Point defects in crystals that contain silicon compared by density of states near the Fermi level and outward shift of the neighbours

Calculations with PBE in the unnamed plane-wave code gave the density of states near the Fermi level and outward shift of the neighbours of the 10 point defects in crystals that contain silicon in this table.

```
crystal	crystal structure	defect	DOS within 0.4 eV of the Fermi level (states/eV per atom)	mean outward shift of neighbours (Å)
NiPtSiGe	P2_1/m	Ge-on-Pt antisite, cell of 32 atoms	0.384	0.0
TaNbMoSi6	P2	Nb vacancy, cell of 35 atoms	0.305	-0.1
SiGe2Sn	Pm	Sn vacancy (site 1 of 3), cell of 23 atoms	0.281	-0.4
Si2GeSnC2	P3m1	Si-on-Ge antisite (site 2 of 2), cell of 36 atoms	0.114	0.0
VWSi2Ge2	Amm2	V-on-W antisite, cell of 36 atoms	0.370	0.0
NiPdSi	P-62m	Pd-on-Si antisite (next to 3 Ni and 6 Pd), cell of 27 atoms	0.440	0.1
Si5Ge3Sn6	Cm	Sn vacancy (site 6 of 6), cell of 27 atoms	0.280	-0.7
NiPdSi2	P2_1/m	Ni-on-Si antisite (6-fold site), cell of 32 atoms	0.391	0.1
WSiC2	P3m1	Si-on-W antisite (site 2 of 3), cell of 48 atoms	0.360	-0.2
HfCoNiSi2	I-4m2	Si-on-Ni antisite, cell of 25 atoms	0.564	0.1
```

The Si-on-Ni antisite in HfCoNiSi2 has the highest density of states near the Fermi level in the table, 0.564 states/eV per atom. The Si-on-Ge antisite in Si2GeSnC2 has the lowest density of states near the Fermi level, 0.114 states/eV per atom. Crystals with a higher density of states near the Fermi level mostly have a larger outward shift of the neighbours. An exception: the Si-on-W antisite in WSiC2 has a higher density of states near the Fermi level than the Si-on-Ge antisite in Si2GeSnC2 (0.360 states/eV per atom against 0.114 states/eV per atom), and still its outward shift of the neighbours of -0.2 Å is smaller than that of the Si-on-Ge antisite in Si2GeSnC2, 0.0 Å. The 3 crystals that contain tin have a mean density of states near the Fermi level of 0.225 states/eV per atom, the others one of 0.402 states/eV per atom.